For 14 crystals of four elements, the density and mean nearest-neighbour distance were calculated with rev-vdW-DF2, using Quantum ESPRESSO 7.5. The results are gathered in the table below. The mean atomic mass in the table is not a result of the calculations. It follows directly from the formula.

\begin{tabular}{lrrrr}
\hline
crystal & structure & density (g/cm³) & mean atomic mass (u) & mean nearest-neighbour distance (Å) \\
\hline
Ag2PbBiI & P3m1 & 8.08 & 151.76 & 2.95 \\
Hf3WTe6Se2 & P3m1 & 8.21 & 136.90 & 2.79 \\
Ag2PbAsI & P3m1 & 7.45 & 124.95 & 2.76 \\
TaWMo2Te8 & P3m1 & 8.38 & 131.46 & 2.75 \\
W2Sn2Se7S & P3m1 & 7.30 & 99.16 & 2.63 \\
Hf2MoTe3S3 & Cm & 7.19 & 103.55 & 2.59 \\
GaInGe2S5 & P3m1 & 4.44 & 54.46 & 2.57 \\
Ge4TeSeS2 & Pc & 4.94 & 70.15 & 2.53 \\
TaCrAs2Cl2 & P-6m2 & 6.65 & 75.61 & 2.50 \\
W2MoSnS8 & P-6m2 & 6.10 & 69.90 & 2.46 \\
Nb2ReWS8 & Pmm2 & 6.11 & 67.70 & 2.42 \\
CrWSe2S2 & P3m1 & 6.88 & 76.32 & 2.40 \\
BaSn2PbF8 & C2/m & 5.34 & 61.16 & 2.30 \\
Si4GeSn2C5 & P3m1 & 4.78 & 40.20 & 2.00 \\
\hline
\end{tabular}

Among the crystals in the table, TaWMo2Te8 has the highest density (8.38 g/cm³), and GaInGe2S5 has the lowest density (4.44 g/cm³). Crystals with a higher mean atomic mass tend to have a higher density as well. Ag2PbBiI and TaWMo2Te8 are one example that goes against this tendency. Ag2PbBiI has the higher mean atomic mass (151.76 u against 131.46 u), but its density is lower: 8.08 g/cm³ against 8.38 g/cm³. Although the atoms of Ag2PbBiI are heavier, it is the less dense of the two. They take up more room, 31.18 Å³ per atom against 26.05 Å³ for TaWMo2Te8, and since density is the mean atomic mass divided by the volume per atom, this explains the difference. If we take the 3 crystals that contain germanium, their mean density is 4.72 g/cm³. For the remaining crystals it is 7.06 g/cm³.